Table of mean nearest-neighbour distance and formation energy for crystals that contain titanium

For 20 crystals that contain titanium, mean nearest-neighbour distance and formation energy were calculated with r2SCAN in the unnamed code and are given in the table. The mean atomic mass was derived from the formula alone.

```
crystal     structure  mean atomic mass (u)  mean nearest-neighbour distance (Å)  formation energy (eV/atom)
TiTa             P3m1                114.41                                 2.90                      0.1628
TiIr2Mo5        P-4m2                114.01                                 2.54                     -0.2482
Ti3In3Ir2       P-62m                109.06                                 2.75                     -0.6211
TiWGe            C2/m                101.45                                 2.56                     -0.1898
TiSb2          I4/mcm                 97.13                                 2.88                     -0.4203
TiNb3          P4/mmm                 81.65                                 2.84                      0.0364
HfTiSi2        P2_1/m                 70.63                                 2.52                     -0.8101
Ti5Ge3       P6_3/mcm                 57.15                                 2.58                     -0.7584
Zr3HfTi2N6         Cm                 52.66                                 2.19                     -1.8937
TiCr2        P6_3/mmc                 50.62                                 2.52                      0.0955
TiVSiGe          Cmm2                 49.88                                 2.51                     -0.3388
TiNb3N4          Imm2                 47.83                                 2.19                     -1.3910
HfTi2VN4         Pmm2                 47.65                                 2.12                     -1.6290
CaTi2PbSO5       Amm2                 45.51                                 2.01                     -2.6932
Ti2Si3Ge           C2                 42.10                                 2.55                     -0.4765
Ti2MoCN2       I4/mmm                 38.62                                 2.12                     -1.2450
Ti3MoN4          Pmmm                 36.95                                 2.11                     -1.5236
TiNbO4          I-4m2                 34.13                                 2.00                     -3.0205
TiAl3        P6_3/mmc                 32.20                                 2.76                     -0.3587
KScTi2O6         Amm2                 27.58                                 1.96                     -3.1684
```

The mean nearest-neighbour distance ranged from 1.96 Å for KScTi2O6 to 2.90 Å for TiTa. A tendency showed between formation energy and mean nearest-neighbour distance: the two mostly rose together. Against this tendency, TiCr2 had a higher formation energy than TiSb2 (0.0955 eV/atom and -0.4203 eV/atom) but a smaller mean nearest-neighbour distance (2.52 Å and 2.88 Å). A further case was recorded for TiVSiGe and Ti5Ge3. Of the two, TiVSiGe had the higher formation energy, at -0.3388 eV/atom against -0.7584 eV/atom. Its mean nearest-neighbour distance, however, was smaller: 2.51 Å for TiVSiGe against 2.58 Å for Ti5Ge3.